**Gallium-doped crystals: density of states near the Fermi level, change in volume per atom, distance to the site's neighbours and substitution energy**

This screening covers 17 gallium-doped crystals. For each crystal, the density of states near the Fermi level, change in volume per atom, distance to the site's neighbours and substitution energy were computed at the r2SCAN level using VASP.

\begin{tabular}{lrrrrrr}
\hline
crystal & crystal structure & defect & DOS within 0.4 eV of the Fermi level (states/eV per atom) & change in volume (\%) & mean distance to neighbours (Å) & substitution energy (eV) \\
\hline
CaAl2 & cubic Laves & Ga-doped, cell of 24 atoms & 0.5 & -0.3 & 2.8319 & -0.222 \\
In2Pt8As & P4/mmm & Ga-doped, cell of 44 atoms & 0.4 & -0.7 & 2.7981 & 0.092 \\
Hf2Ge & I4/mcm & Ga-doped, cell of 24 atoms & 0.4 & 0.3 & 2.7825 & 0.589 \\
In2Pt & antifluorite & Ga-doped, cell of 24 atoms & 0.4 & -1.2 & 2.6837 & 0.188 \\
HfTi3Si8 & Amm2 & Ga-doped, cell of 36 atoms & 0.2 & 0.5 & 2.5463 & -0.089 \\
Ti3Co3SiGe2 & P-6 & Ga-doped, cell of 27 atoms & 0.7 & 0.1 & 2.4928 & 0.410 \\
Co9S8 & Fm-3m & Ga-doped, cell of 34 atoms & 0.5 & 4.1 & 2.4741 & 1.569 \\
Ge & diamond & Ga-doped, cell of 32 atoms & 0.1 & 0.0 & 2.4349 & 0.099 \\
CaSi2 & R-3m & Ga-doped, cell of 24 atoms & 0.1 & 0.9 & 2.4116 & -0.305 \\
Co3NiSi8 & Pm-3m & Ga-doped, cell of 24 atoms & 0.3 & 1.1 & 2.3646 & 0.609 \\
Cr3Ge2 & P-6m2 & Ga-doped, cell of 30 atoms & 0.7 & 0.0 & 2.3546 & 0.071 \\
Si2Ge3C & P3m1 & Ga-doped, cell of 24 atoms & 0.1 & 0.0 & 2.3489 & 0.129 \\
Si2GeC & P3m1 & Ga-doped, cell of 36 atoms & 0.1 & 0.4 & 2.2172 & -1.419 \\
B13C2 & R-3m & Ga-doped, cell of 60 atoms & 0.2 & 2.2 & 2.0743 & 2.442 \\
ScB2 & P6/mmm & Ga-doped, cell of 24 atoms & 0.3 & 4.9 & 2.0105 & 2.307 \\
YB4 & P4/mbm & Ga-doped, cell of 40 atoms & 0.1 & 4.1 & 1.9680 & 4.812 \\
AlB2 & P6/mmm & Ga-doped, cell of 72 atoms & 0.1 & 2.5 & 1.9628 & 3.550 \\
\hline
\end{tabular}

The change in volume per atom generally decreases with increasing distance to the site's neighbours. This holds for most, though not necessarily all, of the crystals. Compare Ga-doped Co9S8 with Ga-doped Si2GeC. The distance to the site's neighbours is 2.4741 Å for Ga-doped Co9S8 and 2.2172 Å for Ga-doped Si2GeC. The change in volume per atom, however, is 4.1 % for Ga-doped Co9S8 and 0.4 % for Ga-doped Si2GeC, so that of Ga-doped Co9S8 is larger.

All defects are neutral. Their energies refer to atoms exchanged with the pure elements.